# Properties of crystals that contain aluminium: Debye temperature, elastic constant C33, elastic constant C44 and formation energy

Calculations with PET-OMAD-S in UPET supplied the Debye temperature, elastic constant C33, elastic constant C44 and formation energy shown below for 10 crystals that contain aluminium.

| crystal | elastic Debye temperature (K) | C33 (GPa) | C44 (GPa) | formation energy (eV/atom) |
|---|---|---|---|---|
| NbAlRh2 (P4/mmm) | 439 | 304.2 | 111.9 | -0.7652 |
| Al5GaAs2N4 (P3m1) | 481 | 247.2 | 50.4 | -0.6573 |
| Sc3Al2GaN6 (R3) | 590 | 202.7 | 66.1 | -1.4092 |
| Al6P5N (P31m) | 521 | 187.3 | 33.0 | -0.6466 |
| AlP (wurtzite) | 502 | 161.5 | 33.4 | -0.5646 |
| Al5SbAs4 (R3m) | 337 | 124.6 | 29.8 | -0.3476 |
| TiAl4Cu (P4/nmm) | 370 | 106.2 | 50.5 | 0.0582 |
| AlIn4As5 (R3m) | 246 | 103.2 | 22.5 | -0.2288 |
| AlIn2SbAs2 (P3m1) | 236 | 102.8 | 22.1 | -0.1758 |
| SrAl2Bi2 (P6_3/mmc) | 208 | 58.7 | 26.4 | -0.2561 |

As a rule, though not without exceptions, the crystals whose formation energy is higher have the lower elastic constant C33. Compared with SrAl2Bi2, TiAl4Cu has the higher formation energy (0.0582 eV/atom against -0.2561 eV/atom) and yet the higher elastic constant C33 (106.2 GPa against 58.7 GPa).